Calculated lattice parameter a and density for crystals of space group P3m1 that contain carbon

For 11 crystals of space group P3m1 that contain carbon, the lattice parameter a and density were calculated with PBEsol using CP2K. The values are given below. Unlike the other columns, the mean atomic mass is taken from the formula rather than from the calculations.

| crystal | a (Å) | density (g/cm³) | mean atomic mass (u) |
|---|---|---|---|
| TaNbSi2C4 | 3.2147 | 6.439 | 47 |
| TiW3C2N2 | 2.8789 | 13.442 | 81 |
| ZrGeC2 | 3.4576 | 5.456 | 47 |
| TaNbCr2C2 | 2.9852 | 9.565 | 67 |
| TiC | 3.1581 | 4.486 | 30 |
| Si4SnC5 | 3.1922 | 4.176 | 29 |
| TaSi2C3 | 3.1604 | 6.513 | 46 |
| Si2Ge3C3 | 3.2867 | 4.671 | 39 |
| Ge3C | 3.6135 | 5.409 | 57 |
| TaNbMo2C2 | 3.0797 | 10.455 | 82 |
| ZrMoCN | 3.0334 | 7.715 | 53 |

A higher mean atomic mass mostly goes together with a higher density in this table. Exceptions exist, such as Ge3C compared with TaSi2C3. The mean atomic mass of Ge3C (57 u) is higher than that of TaSi2C3 (46 u), but its density (5.409 g/cm³) is lower than 6.513 g/cm³. For Ge3C, the mean atomic mass is higher than for TaSi2C3, yet the density is lower. This follows from the volumes per atom, 17.646 Å³ for Ge3C against 11.606 Å³ for TaSi2C3: density is mean atomic mass divided by volume per atom, and the volume ratio exceeds the mass ratio. The mean density is 5.179 g/cm³ for the 3 crystals that contain germanium and 7.849 g/cm³ for all others in the table.